Calculated density of states near the Fermi level, change in volume per atom and distance to the site's neighbours of point defects in crystals that contain molybdenum

With PBE in VASP 6.6.1, the density of states near the Fermi level, change in volume per atom and distance to the site's neighbours were calculated for 13 point defects in crystals that contain molybdenum. The table collects the results.

```json
[
  {"crystal": "TaMo", "crystal structure": "Cmmm", "defect": "6.25% Mn", "DOS within 0.4 eV of the Fermi level (states/eV per atom)": 0.73, "change in volume (%)": -0.84, "mean distance to neighbours (Å)": 2.763},
  {"crystal": "TaMoN2", "crystal structure": "Pmm2", "defect": "25% O", "DOS within 0.4 eV of the Fermi level (states/eV per atom)": 0.53, "change in volume (%)": 2.26, "mean distance to neighbours (Å)": 2.281},
  {"crystal": "W2MoC3", "crystal structure": "P-6m2", "defect": "B-doped, cell of 24 atoms", "DOS within 0.4 eV of the Fermi level (states/eV per atom)": 0.24, "change in volume (%)": 0.72, "mean distance to neighbours (Å)": 2.227},
  {"crystal": "Ti3Al2Mo3C4", "crystal structure": "P3m1", "defect": "W-doped, cell of 48 atoms", "DOS within 0.4 eV of the Fermi level (states/eV per atom)": 0.42, "change in volume (%)": 0.00, "mean distance to neighbours (Å)": 2.111},
  {"crystal": "Al10WMo", "crystal structure": "P312", "defect": "Sn-doped, cell of 36 atoms", "DOS within 0.4 eV of the Fermi level (states/eV per atom)": 0.20, "change in volume (%)": 1.47, "mean distance to neighbours (Å)": 2.864},
  {"crystal": "TaMoN", "crystal structure": "P4/nmm", "defect": "12.5% W", "DOS within 0.4 eV of the Fermi level (states/eV per atom)": 0.31, "change in volume (%)": -0.43, "mean distance to neighbours (Å)": 2.211},
  {"crystal": "Al5Mo", "crystal structure": "R-3c", "defect": "12.5% W", "DOS within 0.4 eV of the Fermi level (states/eV per atom)": 0.25, "change in volume (%)": -0.01, "mean distance to neighbours (Å)": 2.793},
  {"crystal": "TiMo3N4", "crystal structure": "P-6m2", "defect": "25% S", "DOS within 0.4 eV of the Fermi level (states/eV per atom)": 0.44, "change in volume (%)": 10.39, "mean distance to neighbours (Å)": 2.438},
  {"crystal": "Co6WMo", "crystal structure": "P-6m2", "defect": "16.7% Ni", "DOS within 0.4 eV of the Fermi level (states/eV per atom)": 0.94, "change in volume (%)": 0.39, "mean distance to neighbours (Å)": 2.538},
  {"crystal": "Mo2Si3C5", "crystal structure": "R3m", "defect": "Sb-doped, cell of 40 atoms", "DOS within 0.4 eV of the Fermi level (states/eV per atom)": 0.34, "change in volume (%)": 2.16, "mean distance to neighbours (Å)": 2.090},
  {"crystal": "WMo7N8", "crystal structure": "P2/m", "defect": "6.25% O", "DOS within 0.4 eV of the Fermi level (states/eV per atom)": 0.47, "change in volume (%)": 0.42, "mean distance to neighbours (Å)": 2.244},
  {"crystal": "MoN", "crystal structure": "P6_3mc", "defect": "C-doped, cell of 32 atoms", "DOS within 0.4 eV of the Fermi level (states/eV per atom)": 0.43, "change in volume (%)": 0.19, "mean distance to neighbours (Å)": 2.168},
  {"crystal": "W3MoSi8", "crystal structure": "Pmmm", "defect": "Ni-doped, cell of 24 atoms", "DOS within 0.4 eV of the Fermi level (states/eV per atom)": 0.36, "change in volume (%)": -0.13, "mean distance to neighbours (Å)": 2.601}
]
```

At the top end of the density of states near the Fermi level range stands Co6WMo with 16.7% Ni with 0.94 states/eV per atom. The bottom end is Sn-doped Al10WMo with 0.20 states/eV per atom. Knowing the density of states near the Fermi level of a crystal here says little about its distance to the site's neighbours.